Listed below are 18 crystals that contain titanium together with their Young's modulus, Poisson's ratio and longitudinal speed of sound, as calculated with SevenNet-l3i5 in SevenNet.

```
crystal               Young's modulus (GPa)  Poisson's ratio  longitudinal speed of sound (km/s)
TiSn3Se4S4 (C2/m)                      41.4            0.285                               3.404
Ti4C3N (Pm-3m)                        408.8            0.225                               9.738
ScHfTiCuO6 (R3)                       134.9            0.339                               5.828
ZrTiMo2C4 (C2/m)                      355.6            0.273                               7.909
HfTiTaNbO8 (Cmm2)                     199.7            0.330                               6.404
HfTiTa2O8 (Cmm2)                      205.8            0.323                               6.004
BaTiSnPbO6 (Aem2)                      77.8            0.223                               3.701
TiNbAlC (P-6m2)                       179.2            0.302                               6.835
Ti3Co5 (Im-3m)                        108.5            0.391                               5.415
HfTiTaN3 (P3m1)                       230.7            0.358                               5.766
ZrTi2NbO8 (C222)                       88.7            0.409                               6.875
Hf3TiO8 (Immm)                        249.0            0.304                               6.488
Zr4TiO10 (R-3m)                       228.8            0.338                               7.777
ZrHfTi2Pb4O12 (I4mm)                   95.3            0.323                               4.114
Ba3Ti2NbO9 (P-3m1)                    206.0            0.262                               6.458
BaTiSe3 (P3m1)                         27.0            0.406                               3.462
HfTi2SiO8 (Pmmm)                      264.8            0.306                               8.063
Zr2HfTiN4 (Cm)                        331.9            0.285                               7.173
```

Of the crystals in the table, Ti4C3N has the highest Young's modulus, at 408.8 GPa, and BaTiSe3 the lowest, at 27.0 GPa. On the whole, the Young's modulus is higher in crystals whose longitudinal speed of sound is higher, although not in every case. Compare ZrTi2NbO8 with HfTiTaN3. Although ZrTi2NbO8 has the higher longitudinal speed of sound (6.875 km/s versus 5.766 km/s), its Young's modulus of 88.7 GPa is lower than that of HfTiTaN3, which is 230.7 GPa. Averaged over the 3 crystals that contain nitrogen, the Young's modulus is 323.8 GPa, compared with 164.2 GPa for the remaining ones.